Calculated volume per atom and formation energy of crystals that contain gallium

Below are 13 crystals that contain gallium with their volume per atom and formation energy. All values were calculated with PBE using VASP. Keep in mind that PBE usually overestimates volumes a little. The densities are then slightly lower than measured.

```
crystal         structure  volume per atom (Å³)  formation energy (eV/atom)
VGaPb2O6           P4/mmm                  12.1                      -1.649
Y2Sc4GaN7             R3m                  12.2                      -1.529
Ga4As3F3               C2                  19.7                      -1.013
Lu4Ga12Ni           Im-3m                  18.1                      -0.509
Al3GaIn4N8             Pm                  13.4                      -0.452
Ti3Al2Ga             P2/m                  16.0                      -0.429
Pr2Ga7Ni3Si2         Cmcm                  16.8                      -0.414
Al2Ga2InSb2As3         Cm                  27.2                      -0.268
Ga8Sb3As2P3            Pm                  24.8                      -0.251
GaAuTe2            P4/mmm                  24.9                      -0.141
V2Mn3Ga6             Pmmn                  14.7                      -0.080
Mg4Mn12Ga12Cd       I-43m                  15.4                      -0.002
AlGa3As4N8            P-4                  12.9                       0.151
```

In this table, the formation energy and the volume per atom don't seem to be related in any clear way.